# Crystals that contain germanium: volume per atom, density and formation energy

The values of volume per atom, density and formation energy in this table are calculated, not measured. They come from LDA runs in CP2K 2026.2 for 18 crystals that contain germanium. Mean atomic masses are taken from the formulas.

```
crystal	volume per atom (Å³)	mean atomic mass (u)	density (g/cm³)	formation energy (eV/atom)
Ge5SnC6 (P31m)	12.012	46	6.38	0.479
Ge7Sn (Cm)	23.156	78	5.62	0.052
Ge3Sn (P-4m2)	24.516	84	5.70	0.049
Si3Ge5Pb2 (Imm2)	23.552	86	6.08	0.136
Ge2Sb2Te5 (R3m)	29.264	114	6.47	-0.079
PbGeO3 (Cm)	14.168	66	7.68	-1.477
GeSnBi2Te5 (R3m)	31.423	139	7.32	-0.160
Si2Ge3Sn (Cm)	22.643	65	4.80	0.071
NiGe (NiAs type)	13.174	66	8.28	-0.276
InGeSb3Te7 (P3m1)	29.933	120	6.68	-0.145
Ge2C (Imma)	14.626	52	5.95	0.593
AlSiGeO6 (P2)	15.341	25	2.69	-2.335
Si2GeN4 (I-42d)	9.886	26	4.44	-1.089
MgGeAs2 (I-42d)	23.986	62	4.27	-0.246
GeSnC2 (Cm)	13.222	54	6.76	0.636
AlCo2Ge2 (P-3m1)	12.792	58	7.53	-0.328
Ge6Te2Se3S (C2/m)	22.089	80	6.01	-0.154
CoNiSi2Ge2 (R3m)	13.332	53	6.62	-0.294
```

The volume per atom and the formation energy show no clear relation in this table. The formation energy is highest for GeSnC2, with 0.636 eV/atom. It is lowest for AlSiGeO6, with −2.335 eV/atom. Split the table into the 3 crystals that contain carbon and the rest. The mean formation energy is 0.569 eV/atom for the first group and −0.418 eV/atom for the second.